Calculated with SevenNet-0+D3(BJ) in SevenNet, the maximum shift of a host atom, outward shift of the neighbours and defect formation energy of 17 point defects in crystals that contain sulfur are collected in the table below.

| crystal | crystal structure | defect | max. shift of a host atom (Å) | mean outward shift of neighbours (Å) | defect formation energy (eV) |
|---|---|---|---|---|---|
| Hg2SO4 | P2/c | S vacancy, cell of 27 atoms | 1.20 | -0.51 | 7.837 |
| Mo4Se3S5 | P3m1 | S-on-Mo antisite (site 4 of 4), cell of 36 atoms | 0.07 | 0.05 | 4.479 |
| WMoSe2S2 | P3m1 | S-on-Mo antisite, cell of 24 atoms | 0.08 | 0.05 | 4.328 |
| BaS | rock salt | S vacancy, cell of 31 atoms | 0.13 | 0.13 | 3.627 |
| SnS2 | CdI2 type | S-on-Sn antisite, +1% biaxial strain in the (0001) plane, cell of 27 atoms | 0.20 | -0.01 | 3.488 |
| TiSnS4 | P-3m1 | Sn vacancy, cell of 23 atoms | 1.73 | -0.26 | 3.342 |
| W3MoSe5S3 | P3m1 | Se vacancy (site 5 of 5), cell of 35 atoms | 0.24 | -0.05 | 3.280 |
| W2Se3S | P3m1 | Se vacancy (site 2 of 3), cell of 23 atoms | 0.10 | -0.03 | 3.026 |
| Ga2In2SeS3 | P3m1 | In vacancy (next to 1 Ga and 3 S), cell of 31 atoms | 1.57 | -0.47 | 2.219 |
| BiSCl | Pnma | S-on-Cl antisite, cell of 24 atoms | 0.18 | -0.18 | 1.578 |
| Sb2SeSI2 | Pmn2_1 | I vacancy (site 1 of 2), cell of 23 atoms | 0.10 | 0.05 | 1.508 |
| GeSnSe3S | P3m1 | S vacancy, cell of 23 atoms | 1.19 | -0.04 | 1.481 |
| Ga3In2P3S3 | Pmm2 | S vacancy (2-fold site), cell of 32 atoms | 0.53 | -0.42 | 1.017 |
| Mo2TeSeS2 | P3m1 | Se-on-S antisite (site 1 of 2), −3% biaxial strain in the (0001) plane, cell of 24 atoms | 0.05 | 0.05 | 0.604 |
| GaInSeS | P3m1 | Se-on-S antisite (site 4 of 4), cell of 48 atoms | 0.07 | 0.06 | 0.174 |
| Ga3InSe2S2 | P3m1 | S-on-Se antisite (site 1 of 2), cell of 32 atoms | 0.04 | -0.03 | -0.270 |
| W4Se3S5 | Cm | S-on-Se antisite (site 3 of 3), cell of 24 atoms | 0.06 | -0.05 | -0.560 |

In most cases, the crystals whose maximum shift of a host atom is larger have a smaller outward shift of the neighbours. The S vacancy in BaS and the S-on-Se antisite in Ga3InSe2S2 go against this tendency. The maximum shift of a host atom of the S vacancy in BaS is larger (0.13 Å against 0.04 Å), but its outward shift of the neighbours is larger (0.13 Å against -0.03 Å). The S vacancy in Hg2SO4 and the S vacancy in GeSnSe3S have nearly the same maximum shift of a host atom (1.20 Å and 1.19 Å) but clearly different outward shift of the neighbours, -0.51 Å against -0.04 Å.

For the defect energies, the defects are neutral and the reference for exchanged atoms is the pure elements.